### Computed transverse speed of sound and Fermi velocity of selected crystals that contain iridium

The table lists the transverse speed of sound and Fermi velocity of 16 crystals that contain iridium. All values were calculated with PBE in VASP 6.6.1.

```
crystal               transverse speed of sound (km/s)  mean Fermi velocity (×10⁵ m/s)
AlAgPtIr (P4mm)                                   1.98                             4.7
Co2Ir (CdI2 type)                                 3.06                             3.1
CuIr (P4/mmm)                                     2.14                             3.3
AlCo2Ir (P4/mmm)                                  2.81                             2.8
Ni2AuIr (Pmmm)                                    2.18                             2.1
ZnRhIrGe (F-43m)                                  1.87                             3.7
ZrIr3 (Cu3Au type)                                2.94                             5.0
Ir2P (antifluorite)                               2.45                             9.7
CuIr (WC type)                                    2.35                             3.0
Ir2Sb (antifluorite)                              2.04                             9.5
Al2CoIr (Heusler)                                 3.05                             3.4
MnIr (P4/mmm)                                     3.42                             4.9
TiAlIr (P3m1)                                     2.36                             2.5
NbIr3 (Cu3Au type)                                3.32                             6.0
TiAlIr2 (P4/mmm)                                  2.85                             5.0
PtIrWMo (Pmm2)                                    3.10                             5.2
```

No crystal in the table exceeds the Fermi velocity of Ir2P, which is 9.7 ×10⁵ m/s. None falls below that of Ni2AuIr, which is 2.1 ×10⁵ m/s. Sorting the crystals by transverse speed of sound does not put them in any clear order of Fermi velocity.